Calculations with r2SCAN+SOC in the unnamed plane-wave code provide the volume per atom and density of states near the Fermi level of the 7 crystals that contain calcium gathered in the table below.

| crystal | volume per atom (Å³) | DOS within 0.2 eV of the Fermi level (states/eV per atom) |
|---|---|---|
| CaPb2 (P6_3/mmc) | 32.129 | 0.36 |
| Ca6PbBiN2 (Fm-3m) | 23.357 | 0.41 |
| CaLiPb (P-6m2) | 25.546 | 0.34 |
| CaSn3 (Cu3Au type) | 26.573 | 0.30 |
| CaLiSn (P-6m2) | 25.011 | 0.36 |
| CaLiGa (P-6m2) | 23.290 | 0.74 |
| Ca6SiBiN2 (Fm-3m) | 22.548 | 0.51 |

A tendency can be seen between the two properties, in that a larger volume per atom usually comes with a lower density of states near the Fermi level. The tendency does not hold everywhere. Compared with CaLiPb, CaPb2 has the larger volume per atom (32.129 Å³ against 25.546 Å³) but a density of states near the Fermi level that is higher, 0.36 states/eV per atom against 0.34 states/eV per atom. Ca6PbBiN2, with a volume per atom of 23.357 Å³, and CaLiGa, with 23.290 Å³, are hardly to be told apart by this measure, but their densities of states near the Fermi level, 0.41 states/eV per atom and 0.74 states/eV per atom, are clearly different.